Each of the 10 crystals of two elements in the table has its volume per atom and entropy at 298 K listed, as calculated with PET-OMAD-S in UPET.

| crystal | structure | volume per atom (Å³) | entropy at 298 K (J/(K·mol of atoms)) |
|---|---|---|---|
| BaPd | Cmcm | 29.143 | 52 |
| LaAs | rock salt | 28.910 | 45 |
| YIn | CsCl type | 25.432 | 44 |
| Sr2Ge | Pnma | 32.305 | 44 |
| TiOs | CsCl type | 14.336 | 29 |
| SiGe | Pmma | 21.237 | 26 |
| Al3Ni | P-6m2 | 14.187 | 26 |
| TiAl3 | I4/mmm | 15.597 | 23 |
| SnO2 | Pa-3 | 11.121 | 19 |
| BeS | wurtzite | 14.199 | 15 |

In most pairs, the crystal with the larger volume per atom also has the higher entropy at 298 K. Sr2Ge and LaAs go against this. The volume per atom is 32.305 Å³ for Sr2Ge and 28.910 Å³ for LaAs, while the entropy at 298 K is 44 J/(K·mol of atoms) for Sr2Ge and 45 J/(K·mol of atoms) for LaAs, so Sr2Ge has the lower entropy at 298 K despite its larger volume per atom. Sr2Ge tops the table in volume per atom with 32.305 Å³, while SnO2 comes last with 11.121 Å³.